The values in the table were not taken from experiment but calculated with PBE in VASP: they gave the formation energy, volume per atom and net spin moment per atom of 12 crystals of space group C2/m. Only the mean atomic mass was independent of the calculations, being fixed by the formula of each crystal.

\begin{tabular}{lrrrr}
\hline
crystal & mean atomic mass (u) & formation energy (eV/atom) & volume per atom (Å³) & net moment per atom (μB) \\
\hline
HfV3O8 & 38.3 & -2.605 & 10.7 & 0.250 \\
CoNiPd2O4 & 49.3 & -0.773 & 10.8 & 0.121 \\
Fe3Ni2 & 57.0 & 0.010 & 11.5 & 1.803 \\
Co3Ru & 69.5 & 0.150 & 11.6 & 1.043 \\
Sc3NiB2C2 & 29.9 & -0.359 & 12.1 & 0.000 \\
TiV2CrO8 & 27.5 & -2.414 & 12.2 & 0.311 \\
Y2Ga3Fe14C2 & 56.8 & -0.150 & 12.8 & 1.224 \\
V2NiP3 & 42.2 & -0.682 & 13.2 & 0.000 \\
SrMnCu9P4 & 55.9 & -0.244 & 14.4 & 0.000 \\
Zn2Ga7Ni4 & 65.7 & -0.249 & 15.8 & 0.000 \\
NaZr2CoCl11 & 43.6 & -1.477 & 26.3 & 0.200 \\
MnCdTe2 & 105.6 & -0.174 & 26.4 & 0.000 \\
\hline
\end{tabular}

In this set, the formation energy ranged from −2.605 eV/atom for HfV3O8 to 0.150 eV/atom for Co3Ru. As a rule, though not without exceptions, the crystals with the higher formation energy were also those with the higher mean atomic mass. Comparing Sc3NiB2C2 with NaZr2CoCl11 gave a counterexample. The formation energy of Sc3NiB2C2, −0.359 eV/atom, was higher than that of NaZr2CoCl11, −1.477 eV/atom, whereas its mean atomic mass, 29.9 u, was lower than the 43.6 u found for NaZr2CoCl11. For the 3 entries that contain oxygen, the mean formation energy came to −1.931 eV/atom, whereas the other entries gave −0.353 eV/atom.